Computed volume per atom, band gap and density of crystals of space group P2_1/c

Collected below are the volume per atom, band gap and density of 7 crystals of space group P2_1/c, obtained from PBE calculations carried out with the unnamed plane-wave code.

| crystal | volume per atom (Å³) | band gap (eV) | density (g/cm³) |
|---|---|---|---|
| K2SnBr6 | 36.4 | 1.809 | 3.431 |
| Al9Co2 | 15.1 | 0.000 | 3.609 |
| CoP2 | 13.1 | 0.480 | 5.112 |
| YScAl2O6 | 11.5 | 3.329 | 4.083 |
| ZnSiN2 | 11.1 | 2.987 | 4.530 |
| TiGeO4 | 10.2 | 1.500 | 4.998 |
| SiGeO4 | 8.9 | 2.670 | 5.143 |

The density ranges from 3.431 g/cm³ for K2SnBr6 to 5.143 g/cm³ for SiGeO4. Where the density is higher, the volume per atom is usually smaller. The tendency is not without exceptions. Thus CoP2 has a higher density than ZnSiN2 (5.112 g/cm³ against 4.530 g/cm³), yet its volume per atom is larger: 13.1 Å³ compared with 11.1 Å³. Why CoP2 is denser than ZnSiN2 despite its larger volume per atom follows from the mean atomic masses, 40.3 u and 30.4 u. Density equals mean atomic mass over volume per atom, and the greater mass of the atoms in CoP2 outweighs their greater volume.